Transverse speed of sound and density of crystals with the rock-salt structure

Values for transverse speed of sound and density of 13 crystals with the rock-salt structure come from PET-MAD-S 1.6 calculations run in UPET.

| crystal | transverse speed of sound (km/s) | density (g/cm³) |
|---|---|---|
| LaBi | 1.717 | 7.839 |
| GeSn | 1.974 | 6.638 |
| NaBr | 2.051 | 3.245 |
| SiSn | 2.052 | 5.391 |
| GaAs | 2.358 | 6.366 |
| YSb | 2.475 | 5.866 |
| BaO | 2.615 | 5.987 |
| YAs | 3.090 | 5.519 |
| LaN | 3.283 | 7.084 |
| InN | 3.531 | 8.495 |
| YP | 3.718 | 4.325 |
| TiP | 4.218 | 4.214 |
| ZrC | 4.887 | 6.505 |

Here the transverse speed of sound and the density look unrelated. NaBr and SiSn have nearly the same transverse speed of sound (2.051 km/s, 2.052 km/s) but clearly different density: 3.245 g/cm³ vs 5.391 g/cm³. InN tops the table in density with 8.495 g/cm³, while NaBr sits at the bottom with 3.245 g/cm³. YP 4.325 g/cm³, YAs 5.519 g/cm³, YSb 5.866 g/cm³: the density increases at each step down the group.